### Ionisation energy, electron affinity and minimum direct gap across films that contain lead

Here 13 films that contain lead appear with their ionisation energy, electron affinity and minimum direct gap, each computed with PBE using VASP. A relaxation with PBEsol provides the crystal structures used here.

\begin{tabular}{lrrrrr}
\hline
crystal & crystal structure & film & ionisation energy (eV) & electron affinity (eV) & minimum direct gap (eV) \\
\hline
MoPbO4(001) & I4\_1/a & 12.0 Å & 6.961 & 4.4 & 2.623 \\
PbTe(110) & rock salt & 11.5 Å & 4.474 & 4.2 & 0.446 \\
SrPbTe2(110) & – & 9 Å, Pb at the surface & 5.009 & 4.2 & 1.011 \\
Pb4SeS3(10-10) & R-3m & 6.1 Å & 4.548 & 4.1 & 0.476 \\
PbSe(110) & rock salt & 17.5 Å & 4.622 & 3.9 & 0.681 \\
Pb6Te3Se2S(010) & C2/m & 13.2 Å & 4.651 & 3.9 & 0.773 \\
GePb2C(11-20) & R3m & 4.0 Å & 4.417 & 3.9 & 0.534 \\
Pb2TeS(010) & C2/m & 17.6 Å & 4.614 & 3.8 & 0.817 \\
SnPb2TeSe2(010) & Imm2 & 12.4 Å & 4.194 & 3.5 & 0.699 \\
PbS(001) & rock salt & 8.9 Å & 4.346 & 3.4 & 0.926 \\
CdPbTeSe(11-20) & R3m & 6.4 Å & 4.901 & 3.3 & 1.839 \\
SnPb4Se5(010) & R-3m & 4.3 Å & 4.597 & 3.3 & 1.382 \\
PbSO3(010) & P2\_1/m & 10.6 Å & 6.143 & 3.0 & 3.151 \\
\hline
\end{tabular}

Crystals with a larger minimum direct gap mostly have a higher ionisation energy as well. PbS(001) and PbSe(110) go against this tendency: PbS(001) has the larger minimum direct gap (0.926 eV against 0.681 eV), yet its ionisation energy is lower (4.346 eV against 4.622 eV). The ionisation energy peaks at 6.961 eV for MoPbO4(001) and bottoms out at 4.194 eV for SnPb2TeSe2(010).